Computed lattice parameter a and band gap across crystals of space group P3m1 that contain sulfur

All 7 crystals of space group P3m1 that contain sulfur in the table were run with revTPSS in VASP, and the columns give lattice parameter a and band gap.

| crystal | a (Å) | band gap (eV) |
|---|---|---|
| GeSnSeS | 3.754 | 0.00 |
| Ga2CS | 3.474 | 1.21 |
| In2CS | 3.820 | 0.00 |
| SnPbSeS | 4.106 | 0.00 |
| Hg2SeS | 4.311 | 0.00 |
| Al2CS | 3.436 | 1.66 |
| NaLiSO | 4.013 | 0.42 |

Of all entries, Hg2SeS shows the largest lattice parameter a, 4.311 Å, and Al2CS the smallest, 3.436 Å. There is a tendency for lattice parameter a and band gap to move in opposite directions: where the lattice parameter a is larger, the band gap is usually smaller. NaLiSO goes against this: its lattice parameter a is larger than that of GeSnSeS (4.013 Å against 3.754 Å), yet its band gap is larger, 0.42 eV against 0.00 eV. Mean lattice parameter a: 3.577 Å for the 3 crystals that contain carbon, 4.046 Å for all the others. With only one element changing down its group, Al2CS 3.436 Å, Ga2CS 3.474 Å, In2CS 3.820 Å, the lattice parameter a rises each time.